## Nitrogen interstitials: density of states near the Fermi level and defect formation energy

Calculated with r2SCAN in VASP, the density of states near the Fermi level and defect formation energy of 18 nitrogen interstitials are listed here.

```
crystal    crystal structure                            defect  DOS within 0.4 eV of the Fermi level (states/eV per atom)  defect formation energy (eV)
HfB2                  P6/mmm  N interstitial, cell of 55 atoms                                                      0.113                         3.821
Ag5Pb2O6               P-31m  N interstitial, cell of 27 atoms                                                      0.142                         3.090
HfC                rock salt  N interstitial, cell of 55 atoms                                                      0.153                         3.037
Ta4N5                   I4/m  N interstitial, cell of 37 atoms                                                      0.154                         4.661
CdSnB4                  Pmmm  N interstitial, cell of 25 atoms                                                      0.202                         5.595
MoC                  WC type  N interstitial, cell of 37 atoms                                                      0.208                         3.394
PdPt3Si4                  Pm  N interstitial, cell of 33 atoms                                                      0.210                         1.090
ZrHfCN                P4/mmm  N interstitial, cell of 33 atoms                                                      0.214                         2.804
ScBe5                 P6/mmm  N interstitial, cell of 37 atoms                                                      0.223                        −0.340
Zr4CN3                  C2/m  N interstitial, cell of 33 atoms                                                      0.237                         2.019
Pt8Si5Ge3                 Pm  N interstitial, cell of 33 atoms                                                      0.243                         2.003
YIr2Si2               I4/mmm  N interstitial, cell of 26 atoms                                                      0.250                        −0.453
TiTaAl6               P4/mmm  N interstitial, cell of 33 atoms                                                      0.268                        −0.434
NbSi2                 P6_422  N interstitial, cell of 28 atoms                                                      0.277                         1.446
TaVN                  P4/nmm  N interstitial, cell of 25 atoms                                                      0.401                        −0.984
Ti2N                P4_2/mnm  N interstitial, cell of 25 atoms                                                      0.436                         2.661
Zr3CN                    R3c  N interstitial, cell of 31 atoms                                                      0.480                        −3.903
Mo                       bcc  N interstitial, cell of 33 atoms                                                      0.650                         0.602
```

A higher defect formation energy tends to go with a lower density of states near the Fermi level, with some exceptions. The tendency fails for the N interstitial in Ti2N and the N interstitial in ScBe5: defect formation energy 2.661 eV against −0.340 eV, density of states near the Fermi level 0.436 states/eV per atom against 0.223 states/eV per atom. The crystal with the higher defect formation energy, the N interstitial in Ti2N, has the higher density of states near the Fermi level. Density of states near the Fermi level values of 0.202 states/eV per atom for the N interstitial in CdSnB4 and 0.142 states/eV per atom for the N interstitial in Ag5Pb2O6 give another exception: the density of states near the Fermi level of the N interstitial in CdSnB4 is higher, although its defect formation energy is higher (5.595 eV against 3.090 eV). For the 3 crystals that contain hafnium, the density of states near the Fermi level averages 0.160 states/eV per atom. The remaining crystals average 0.292 states/eV per atom. The N interstitial in Mo has the highest density of states near the Fermi level in the table, 0.650 states/eV per atom. The lowest belongs to the N interstitial in HfB2, with 0.113 states/eV per atom. Neutral defects only. Their energies are for atoms exchanged with the pure elements.